Calculated substitution energy and distance to the site's neighbours in bismuth-doped crystals

Here 9 bismuth-doped crystals are listed with substitution energy and distance to the site's neighbours. These values were calculated in MACE with MACE-MPA-0.

| crystal | crystal structure | defect | substitution energy (eV) | mean distance to neighbours (Å) |
|---|---|---|---|---|
| ZrTi2N3 | P-3m1 | Bi-doped, cell of 24 atoms | 7.540 | 2.4164 |
| Si5GeN8 | I-4 | Bi-doped, cell of 56 atoms | 5.725 | 2.2014 |
| Si4Ge | Cm | Bi-doped, cell of 30 atoms | 1.227 | 2.6545 |
| SiGe | P6_3mc | Bi-doped, cell of 32 atoms | 1.218 | 2.6463 |
| TiGeO3 | – | Bi-doped, sheet, cell of 30 atoms | 1.095 | 2.0970 |
| AlGaTeS2 | Imm2 | Bi-doped, cell of 30 atoms | 1.046 | 2.7426 |
| Si2GeSn | P-4m2 | Bi-doped, +2% biaxial strain in the (001) plane, cell of 32 atoms | 0.701 | 2.6932 |
| CdAs2 | I4_122 | Bi-doped, cell of 24 atoms | 0.362 | 2.8878 |
| InCdSbTe | R3m | Bi-doped, cell of 28 atoms | 0.284 | 2.9210 |

Where the substitution energy is higher, the distance to the site's neighbours is usually smaller. One exception is Bi-doped ZrTi2N3. Its substitution energy of 7.540 eV exceeds the 1.095 eV of Bi-doped TiGeO3. Its distance to the site's neighbours, 2.4164 Å, is nevertheless larger than the 2.0970 Å of Bi-doped TiGeO3. Averaged over the 5 crystals that contain germanium, the distance to the site's neighbours is 2.4585 Å. Averaged over the others, it is 2.7420 Å. No charged defects are considered. The energies assume atoms are exchanged with the pure elements.